The Poisson's ratio, formation energy and volume per atom of 11 crystals that contain palladium were calculated with SevenNet-0 by means of SevenNet. The values are reported in the table below.

```
crystal                Poisson's ratio  formation energy (eV/atom)  volume per atom (Å³)
AlPd (R-3m)                      0.396                      -0.780                 15.29
PdPtSi (half-Heusler)            0.395                      -0.719                 15.75
TiPd3Si8 (Pm-3m)                 0.489                      -0.223                 16.76
YCdPd (P-62m)                    0.423                      -0.707                 22.12
InNiCuPd (Pmmm)                  0.395                      -0.197                 14.56
Co3Pd4Sn4 (P3m1)                 0.430                      -0.244                 16.66
Mn2PdPt (Pmmm)                   0.394                      -0.278                 15.23
Ti2TaPd3SiGe2 (Pm)               0.407                      -0.679                 15.74
Au2PdPt (P2/m)                   0.424                       0.001                 16.80
Co3Pd2 (C2/m)                    0.393                       0.070                 13.00
AlCuPd2 (Pmmm)                   0.407                      -0.553                 14.09
```

As a rule, though not without exceptions, the crystals with the larger volumes per atom are also those with the higher Poisson's ratios. Comparison of PdPtSi with AlCuPd2 shows a departure from this pattern. The volume per atom of PdPtSi is larger (15.75 Å³ compared with 14.09 Å³), whereas its Poisson's ratio is lower (0.395 compared with 0.407). Among the crystals listed, TiPd3Si8 has the highest Poisson's ratio, at 0.489, whereas the lowest Poisson's ratio, 0.393, belongs to Co3Pd2.